# Minimum direct gaps computed for crystals that contain tantalum

Calculations with r2SCANh in VASP 6.6.1 give the minimum direct gaps of the 9 crystals that contain tantalum shown in the table. Structural relaxation was carried out separately, with PBEsol, prior to these calculations. The mean atomic mass is not a result of the calculations. It follows directly from the chemical formula.

```
crystal	structure	mean atomic mass (u)	minimum direct gap (eV)
LiTaF3	R-3	49.0	0.6
Ta2O5	Pmmn	63.1	4.0
LuScTa2O8	P2	59.2	5.6
Ta2SO4	C2/m	65.4	0.7
TaSbO5	Pmc2_1	54.7	2.1
Li4TaV2BiO12	R3	35.6	2.7
TaVO5	Pmc2_1	44.6	2.9
TaTl3Se4	I-43m	138.7	2.8
TaNbO5	Pmc2_1	50.6	3.9
```

Plotting the minimum direct gap against the mean atomic mass for these entries gives no recognizable trend. At one end of the minimum direct gap range stands LuScTa2O8 with 5.6 eV. At the other end stands LiTaF3 with 0.6 eV.